Point defects in crystals that contain nickel: density of states near the Fermi level, change in volume per atom and distance to the site's neighbours

This table gives density of states near the Fermi level, change in volume per atom and distance to the site's neighbours for 13 point defects in crystals that contain nickel. None of these values are measured. They come from PBEsol calculations carried out in VASP.

| crystal | crystal structure | defect | DOS within 0.4 eV of the Fermi level (states/eV per atom) | change in volume (%) | mean distance to neighbours (Å) |
|---|---|---|---|---|---|
| CoNiB2 | Amm2 | 16.7% Au | 0.42 | 4.583 | 2.2919 |
| LaMg2Ni | Cmcm | 25% Pd | 0.61 | 1.765 | 2.8685 |
| Nb4NiSi | P4/mcc | Pt-doped, cell of 24 atoms | 0.86 | 1.737 | 2.6365 |
| ScNi5 | P6/mmm | 10% Mn | 1.12 | 1.690 | 2.3821 |
| Ni3Si | R-3m | 4.17% Au, +1.2% biaxial strain in the (111) plane | 0.48 | 1.281 | 2.5480 |
| Al4CoNi3 | R-3m | Ru-doped, cell of 32 atoms | 0.51 | 1.134 | 2.5158 |
| Fe5Ni4Pt | P4/mmm | 20% Mn | 0.92 | 1.124 | 2.5248 |
| LiZn2Ni | Heusler | 12.5% W | 0.45 | 0.876 | 2.6206 |
| Fe2Co6NiSi3 | P-3m1 | 11.1% Ge | 0.86 | 0.548 | 2.5821 |
| AlNi | Cmmm | 25% Mn, +1.6% biaxial strain in the (110) plane | 0.39 | 0.120 | 2.4980 |
| Ni2Ge | P6_3/mmc | Al-doped, cell of 36 atoms | 0.56 | -0.081 | 2.5140 |
| ScZrNi3Ru3 | P-4m2 | 16.7% Fe | 1.07 | -1.109 | 2.6715 |
| Fe4CoNiPt2 | Amm2 | 25% Ga | 1.03 | -1.899 | 2.5644 |

CoNiB2 with 16.7% Au has the largest change in volume per atom in the table (4.583 %), and Fe4CoNiPt2 with 25% Ga the smallest (-1.899 %). We see no clear trend connecting the density of states near the Fermi level to the change in volume per atom here. With changes in volume per atom of 1.134 % and 1.124 %, Ru-doped Al4CoNi3 and Fe5Ni4Pt with 20% Mn are hardly different in this respect. Their densities of states near the Fermi level, 0.51 states/eV per atom and 0.92 states/eV per atom, are clearly apart.